# Effective electron mass and band gap of crystals that contain tin

For 8 crystals that contain tin the effective electron mass and band gap were computed with LAK, using VASP, and the results are listed below. Before these calculations, the structures had been relaxed with a different method, PBEsol. Keep in mind that the average atomic mass is simply worked out from the formula and involves no calculation of the crystal.

```
crystal                    electron mass (mₑ)  band gap (eV)  mean atomic mass (u)
ZrTiNi2Sn2 (P-4m2)                       0.70           0.64                    82
ZrHf2SnO8 (Immm)                         0.64           3.51                    58
Hf3SnO8 (Immm)                           0.55           3.63                    65
SiGeSn2O8 (P-4m2)                        0.42           3.33                    39
Si7Ge2Sn (R3m)                           0.29           0.57                    46
SnPbO3 (cubic perovskite)                0.28           2.63                    75
SiGe2SnO8 (P2)                           0.27           3.25                    35
SrCaSn2O6 (P4/mmm)                       0.25           2.76                    46
```

In this table there is no clear relation between the effective electron mass and the band gap. The band gap is largest for Hf3SnO8, with 3.63 eV, and smallest for Si7Ge2Sn, with 0.57 eV.